# Calculated minimum optical phonon frequency and elastic constant C44 for crystals of space group P4mm

For 17 crystals of space group P4mm we calculated the minimum optical phonon frequency and elastic constant C44 with MACE-MPA-0, using MACE, and the results are collected in the following table.

<table>
<tr><th>crystal</th><th>min. optical phonon at Γ (cm⁻¹)</th><th>C44 (GPa)</th></tr>
<tr><td>FeNi9PdPt</td><td>89.3</td><td>125.1</td></tr>
<tr><td>NiPtRu2</td><td>92.4</td><td>148.4</td></tr>
<tr><td>HfNbCr2N2</td><td>105.0</td><td>96.2</td></tr>
<tr><td>TiAlCoRh</td><td>145.3</td><td>92.2</td></tr>
<tr><td>MnFeNi9Pt</td><td>89.9</td><td>126.6</td></tr>
<tr><td>Al7NiPt2Ru4</td><td>48.1</td><td>99.3</td></tr>
<tr><td>ScNb3Al12</td><td>80.3</td><td>82.2</td></tr>
<tr><td>LiTiO3</td><td>175.3</td><td>6.1</td></tr>
<tr><td>TiNbCo9W</td><td>98.8</td><td>145.1</td></tr>
<tr><td>TiAlNiAg</td><td>93.9</td><td>71.4</td></tr>
<tr><td>AlNiCuPt</td><td>132.6</td><td>91.0</td></tr>
<tr><td>Nb3Mo3C4</td><td>81.1</td><td>98.0</td></tr>
<tr><td>Mn5Co3NiPt</td><td>71.8</td><td>130.3</td></tr>
<tr><td>VIrRuGe</td><td>49.0</td><td>53.5</td></tr>
<tr><td>MnCdCoSi</td><td>99.8</td><td>74.5</td></tr>
<tr><td>Al3NiRhRu</td><td>110.4</td><td>107.3</td></tr>
<tr><td>FeNi4Pd2Pt</td><td>100.9</td><td>111.4</td></tr>
</table>

We see no clear link between the minimum optical phonon frequency and the elastic constant C44 among these crystals. If we split the table, the 4 crystals that contain titanium come to a mean minimum optical phonon frequency of 128.3 cm⁻¹, compared with 88.5 cm⁻¹ for the others. Compare NiPtRu2 and TiAlNiAg. Their minimum optical phonon frequencies are close, at 92.4 cm⁻¹ and 93.9 cm⁻¹, while the elastic constant C44 is 148.4 GPa for NiPtRu2 and 71.4 GPa for TiAlNiAg.